Here we compare 7 point defects in crystals that contain sodium in terms of their distance to the site's neighbours and substitution energy. The values were computed with PBEsol, using GPAW.

| crystal | crystal structure | defect | mean distance to neighbours (Å) | substitution energy (eV) |
|---|---|---|---|---|
| NaSrAs | P-62m | Se-doped, cell of 27 atoms | 3.090 | -0.4 |
| NaI | rock salt | Li-doped, cell of 32 atoms | 3.080 | 0.2 |
| Na3AsS4 | I-43m | Sn-doped, cell of 32 atoms | 2.395 | 0.3 |
| NaAgBr2 | R-3m | I-doped, cell of 28 atoms | 3.012 | 0.4 |
| NaS | P6_3/mmc | Sb-doped, +1% biaxial strain in the (0001) plane, cell of 32 atoms | 2.500 | 1.9 |
| NaInSe2 | R-3m | As-doped, cell of 28 atoms | 2.878 | 2.2 |
| NaSn5 | P-42_1m | W-doped, cell of 24 atoms | 3.535 | 4.3 |

In this set, no crystal exceeds W-doped NaSn5 in substitution energy (4.3 eV), and none falls below Se-doped NaSrAs (-0.4 eV). No clear connection between the distance to the site's neighbours and the substitution energy emerges from these data. All defects considered here are neutral. Their energies are given for atoms exchanged with the pure elements.